Calculated surface energy and mean nearest-neighbour distance for films with (11-20) faces that contain arsenic

The surface energy and mean nearest-neighbour distance tabulated here were calculated for 13 films with (11-20) faces that contain arsenic. The calculations used PET-OMat-S and were run in UPET.

| crystal | crystal structure | film | surface energy (J/m²) | mean nearest-neighbour distance (Å) |
|---|---|---|---|---|
| Ba2ScAsC(11-20) | P-6m2 | 4.2 Å | 0.255 | 2.7325 |
| MgCd2AsP(11-20) | P3m1 | 6.3 Å | 0.523 | 2.6279 |
| Al3BiSbAs(11-20) | P3m1 | 6.4 Å | 0.475 | 2.5974 |
| MgSnAs2(11-20) | R3m | 6.4 Å | 0.504 | 2.5851 |
| GaInSbAs(11-20) | R3m | 4.3 Å | 0.269 | 2.5568 |
| Al2SbAs(11-20) | P3m1 | 8.4 Å | 0.480 | 2.5084 |
| Al3SbAs2(11-20) | P3m1 | 6.2 Å | 0.624 | 2.5022 |
| AlGa2In2As5(11-20) | R3m | 4.1 Å | 0.409 | 2.4743 |
| GaAlAs2(11-20) | R3m | 12.2 Å | 0.634 | 2.4671 |
| AlBAs2(11-20) | R3m | 9.3 Å | 0.530 | 2.1676 |
| GaIn3AsN3(11-20) | P3m1 | 7.1 Å | 0.488 | 2.1366 |
| AlB2AsP2(11-20) | P3m1 | 5.2 Å | 0.963 | 2.0205 |
| B3AsP2(11-20) | P3m1 | 4.9 Å | 1.679 | 1.9422 |

The highest surface energy in the table belongs to B3AsP2(11-20) (1.679 J/m²). The lowest surface energy belongs to Ba2ScAsC(11-20) (0.255 J/m²). There is a general tendency for the surface energy to be lower where the mean nearest-neighbour distance is larger, although the pattern is not strict. An exception is MgCd2AsP(11-20) compared with AlGa2In2As5(11-20): although the mean nearest-neighbour distance of MgCd2AsP(11-20) is larger (2.6279 Å against 2.4743 Å), its surface energy is higher (0.523 J/m² against 0.409 J/m²). Likewise, Al3SbAs2(11-20) has a larger mean nearest-neighbour distance than GaIn3AsN3(11-20) (2.5022 Å and 2.1366 Å respectively), whereas its surface energy, at 0.624 J/m², is higher than that of GaIn3AsN3(11-20), at 0.488 J/m². A mean surface energy of 1.057 J/m² is found for the 3 crystals that contain boron, and one of 0.466 J/m² for those that do not.